Given below: shear modulus and lattice parameter a of 12 crystals of the Cu3Au type. All values were calculated with PBEsol, using Quantum ESPRESSO.

```
crystal  shear modulus (GPa)  a (Å)
SrLa3                     14   5.30
ZrZn3                     53   4.00
AlCu3                     54   3.63
Rh3Ru                    190   3.78
NiW3                      91   3.86
Ag3Pb                     20   4.25
Pd3Rh                     79   3.85
Ni3Ge                    100   3.52
Cu3Au                     57   3.71
Pt3Rh                     99   3.88
TiCo3                     96   3.55
TaHg3                     48   4.26
```

- Lattice parameter a and shear modulus mostly run opposite: a larger lattice parameter a usually means a lower shear modulus.
- Counterexample: Pt3Rh and AlCu3. Lattice parameter a: 3.88 Å and 3.63 Å. Shear modulus: 99 GPa and 54 GPa. So Pt3Rh has the larger lattice parameter a and yet the higher shear modulus.
- Rh3Ru and TiCo3 also depart from the tendency: the lattice parameter a of Rh3Ru, 3.78 Å, is larger than that of TiCo3, 3.55 Å, but the shear modulus of Rh3Ru, 190 GPa, is higher than that of TiCo3, 96 GPa.
- Similar lattice parameter a, different shear modulus: Rh3Ru has 3.78 Å and 190 GPa, Cu3Au has 3.71 Å and 57 GPa.